The table covers 6 crystals of space group R3m that contain tellurium. Its columns give the band gap, lattice parameter a and effective electron mass, as calculated with PBE in SIESTA.

```json
[
  {"crystal": "Mg3HgTe4", "band gap (eV)": 0.901, "a (Å)": 4.668, "electron mass (mₑ)": 0.10},
  {"crystal": "HgPbTe2", "band gap (eV)": 0.521, "a (Å)": 4.738, "electron mass (mₑ)": 0.14},
  {"crystal": "HgPb3Te4", "band gap (eV)": 0.493, "a (Å)": 4.715, "electron mass (mₑ)": 0.14},
  {"crystal": "Mg2Be2TeSe3", "band gap (eV)": 1.192, "a (Å)": 4.042, "electron mass (mₑ)": 0.19},
  {"crystal": "Mg5TeSeS3", "band gap (eV)": 1.236, "a (Å)": 4.208, "electron mass (mₑ)": 0.23},
  {"crystal": "SrCaTeS", "band gap (eV)": 1.730, "a (Å)": 4.394, "electron mass (mₑ)": 0.39}
]
```

Among these crystals, the lattice parameter a is largest for HgPbTe2 and smallest for Mg2Be2TeSe3. The values are 4.738 Å and 4.042 Å. Crystals with a larger band gap mostly have a smaller lattice parameter a. Compare SrCaTeS and Mg2Be2TeSe3. The band gap is 1.730 eV for SrCaTeS and 1.192 eV for Mg2Be2TeSe3. The lattice parameter a is 4.394 Å for SrCaTeS and 4.042 Å for Mg2Be2TeSe3. So SrCaTeS has the larger band gap but the larger lattice parameter a. Averaged over the 3 crystals that contain mercury, the lattice parameter a is 4.707 Å. Averaged over the others, it is 4.215 Å.